I used CP2K with PBE to calculate the mean nearest-neighbour distance, ionisation energy, in-plane Young's modulus and band gap of the 6 sheets that contain tin in this table.

```
crystal  mean nearest-neighbour distance (Å)  ionisation energy (eV)  in-plane Young's modulus (N/m)  band gap (eV)
CdSnCl6                                 2.53                    8.08                            13.1          2.706
SnCl2                                   2.91                    7.05                            16.2          2.403
Ge3SnC4                                 1.90                    4.78                           127.2          2.056
GeSnC2                                  1.92                    4.70                           116.1          1.734
GeSn3C4                                 1.97                    4.64                           106.9          1.348
SnC                                     2.08                    4.58                            99.2          1.159
```

I get the highest ionisation energy for CdSnCl6, at 8.08 eV, and the lowest ionisation energy for SnC, at 4.58 eV. The order by band gap and the order by ionisation energy are identical for every crystal in the table. Averaged over the 3 crystals that contain germanium, the ionisation energy is 4.71 eV. For the rest it is 6.57 eV.